# Results for crystals that contain phosphorus: formation energy, density and lattice thermal conductivity at 300 K

Listed below are the formation energy, density and lattice thermal conductivity at 300 K of 6 crystals that contain phosphorus. The numbers come from calculations with PET-MAD-S 1.6 as the method and UPET 0.3.1 as the code.

```
crystal               formation energy (eV/atom)  density (g/cm³)  lattice thermal conductivity at 300 K (W/(m K))
CdSnAsP (I2_12_12_1)                      -0.187              5.2                                             12.6
Ga3SbAsP (P3m1)                           -0.346              5.1                                             21.1
Ga4As3P (P-43m)                           -0.456              5.0                                             31.1
Al2GaInP4 (P3m1)                          -0.562              3.5                                             37.1
Ga2InP3 (P3m1)                            -0.439              4.4                                             37.8
Al2GaAsP2 (I-4m2)                         -0.618              3.4                                             45.4
```

Of all crystals in the table, CdSnAsP has the highest formation energy, at -0.187 eV/atom, and Al2GaAsP2 the lowest, at -0.618 eV/atom. The density and the formation energy move mostly in the same direction: a higher density usually goes with a higher formation energy. The tendency does not hold for Ga4As3P compared with Ga2InP3. With 5.0 g/cm³ its density is higher than the 4.4 g/cm³ of Ga2InP3, while its formation energy of -0.456 eV/atom is lower than -0.439 eV/atom.